This table holds the net spin moment per atom, electron affinity and ionisation energy that I calculated for 7 films that contain oxygen. The calculations were done with HSE06 in the unnamed code. The crystal structures were relaxed beforehand with PBEsol.

```
crystal            crystal structure                     film  net moment per atom (μB)  electron affinity (eV)  ionisation energy (eV)
HfVO4(001)                      P2_1                    5.0 Å                       0.2                    2.55                     4.6
Gd2O3(11-20)                   P-3m1                    3.7 Å                       2.8                    1.40                     5.2
MoO2(111)                          –    8 Å, O at the surface                       0.7                    3.59                     6.0
GdNbO4(101)                   I4_1/a                    9.4 Å                       1.2                    1.20                     6.3
Ba2CuP2Se2O6(001)                  –  13 Å, Se at the surface                       0.1                    6.33                     6.5
TaCrO4(100)                   Pmn2_1                    9.1 Å                       0.5                    3.87                     6.7
Ba2CuP2S2O6(001)                   –   13 Å, S at the surface                       0.1                    5.81                     7.2
```

As a rule, the net spin moment per atom is smaller where the electron affinity is larger, though not in every case. Gd2O3(11-20) and GdNbO4(101) are an exception. Gd2O3(11-20) has the larger electron affinity (1.40 eV against 1.20 eV). Yet its net spin moment per atom is larger, at 2.8 μB against 1.2 μB.